### Table of Fermi velocity and density of states near the Fermi level: crystals of two elements

The following 10 crystals of two elements were calculated with AM05 in SIESTA, and the table reports their Fermi velocity and density of states near the Fermi level. Of the quantities listed, the mean atomic mass is the one determined by the formula and not by the calculations.

| crystal | structure | mean Fermi velocity (×10⁵ m/s) | mean atomic mass (u) | DOS within 0.2 eV of the Fermi level (states/eV per atom) |
|---|---|---|---|---|
| YCu | CsCl type | 5.893 | 76.23 | 0.576 |
| NiW2 | fluorite | 3.862 | 142.12 | 1.244 |
| Hf2Ag | I4/mmm | 4.758 | 154.95 | 0.410 |
| CdAg | CsCl type | 14.801 | 110.14 | 0.246 |
| NiPt | R-3m | 3.255 | 126.89 | 1.556 |
| InCu | CsCl type | 10.867 | 89.18 | 0.383 |
| PtH | rock salt | 7.476 | 98.04 | 0.257 |
| CaCd | CsCl type | 7.256 | 76.24 | 0.620 |
| Fe2Ni | I4/mmm | 3.564 | 56.79 | 0.805 |
| InTe3 | R3m | 5.399 | 124.40 | 0.659 |

A higher density of states near the Fermi level usually goes with a lower Fermi velocity in this table. A case that does not fit is the comparison of CaCd (density of states near the Fermi level 0.620 states/eV per atom, Fermi velocity 7.256 ×10⁵ m/s) with Hf2Ag (density of states near the Fermi level 0.410 states/eV per atom, Fermi velocity 4.758 ×10⁵ m/s), where the higher density of states near the Fermi level is accompanied by a higher Fermi velocity. Among the crystals listed, CdAg has the highest Fermi velocity, at 14.801 ×10⁵ m/s, while NiPt has the lowest, at 3.255 ×10⁵ m/s. Of the crystals in the table, 3 contain nickel. Their mean Fermi velocity is 3.560 ×10⁵ m/s, while that of the rest is 8.064 ×10⁵ m/s.